This table presents the mean nearest-neighbour distance and surface energy of 11 films with (10-10) faces. The values were computed with PET-MAD-S 1.6 using UPET.

```
crystal             crystal structure    film  mean nearest-neighbour distance (Å)  surface energy (J/m²)
AlN(10-10)                   wurtzite  16.2 Å                               1.8524                   2.36
ZnO(10-10)                   wurtzite  14.2 Å                               1.9254                   1.11
TaN(10-10)                      P-62m   6.0 Å                               1.9591                   3.43
W2MoN3(10-10)                   P-62m  17.2 Å                               2.1438                   2.19
Zr2CN(10-10)                    P-3m1  11.2 Å                               2.2729                   2.56
ZnS(10-10)                   wurtzite  13.1 Å                               2.2884                   0.50
Zn6As3BrCl2(10-10)               P31m  18.5 Å                               2.3752                   0.17
CdS(10-10)                   wurtzite  14.6 Å                               2.4962                   0.41
Sn2PbS3(10-10)                  P-3m1   3.6 Å                               2.5424                   0.39
PdTe2(10-10)                CdI2 type  17.7 Å                               2.6864                   0.35
RbZnBr3(10-10)               P6_3/mmc  12.7 Å                               2.7931                   0.12
```

- A larger mean nearest-neighbour distance is usually accompanied by a lower surface energy in this table.
- An exception is Zr2CN(10-10) compared with ZnO(10-10). Its mean nearest-neighbour distance is larger: 2.2729 Å versus 1.9254 Å. Its surface energy is higher: 2.56 J/m² versus 1.11 J/m².
- Although the mean nearest-neighbour distance of ZnO(10-10) (1.9254 Å) is close to that of TaN(10-10) (1.9591 Å), the two differ markedly in surface energy, with 1.11 J/m² and 3.43 J/m².